The values in the table come from LDA calculations in CP2K and give the band gap and ionisation energy of 14 films that contain arsenic. The crystal structures come from an earlier relaxation with PBEsol.

\begin{tabular}{lrrrr}
\hline
crystal & crystal structure & film & band gap (eV) & ionisation energy (eV) \\
\hline
Al4InAs2P3(100) & Imm2 & 4.0 Å & 1.78 & 5.7 \\
Ga2In3As2P3(11-20) & R3m & 4.1 Å & 1.63 & 5.5 \\
AlAs(10-10) & wurtzite & 6.9 Å & 1.58 & 5.5 \\
Na3AsS4(001) & I-43m & 17.5 Å & 1.41 & 5.9 \\
GaInSbAs(11-20) & P3m1 & 4.3 Å & 1.39 & 5.3 \\
InAs(10-10) & wurtzite & 3.7 Å & 1.35 & 5.2 \\
Al2InAsP2(11-20) & P3m1 & 8.0 Å & 1.26 & 5.6 \\
Al2GaIn3As3P3(010) & Cm & 18.4 Å & 1.02 & 5.3 \\
AlGaInAs3(010) & Imm2 & 8.2 Å & 0.97 & 5.1 \\
Ga4InAs5(11-20) & R3m & 8.1 Å & 0.96 & 5.0 \\
La5As4P(100) & Immm & 4.3 Å & 0.80 & 3.6 \\
Ga4SbAsP2(010) & Cm & 10.0 Å & 0.66 & 5.1 \\
Ga2InAsP2(010) & Imm2 & 18.0 Å & 0.52 & 5.1 \\
Al2In2As3P(010) & Cm & 6.2 Å & 0.36 & 5.3 \\
\hline
\end{tabular}

The band gap and the ionisation energy largely go together: a larger band gap usually comes with a higher ionisation energy. Compared with Al2In2As3P(010), AlGaInAs3(010) has a larger band gap, 0.97 eV against 0.36 eV, but an ionisation energy that is lower, 5.1 eV against 5.3 eV. Another exception appears with Ga2In3As2P3(11-20) and Na3AsS4(001). The band gap of Ga2In3As2P3(11-20) is larger, 1.63 eV compared with 1.41 eV for Na3AsS4(001), but its ionisation energy (5.5 eV) is lower than that of Na3AsS4(001) (5.9 eV). The band gap ranges from 0.36 eV for Al2In2As3P(010) to 1.78 eV for Al4InAs2P3(100).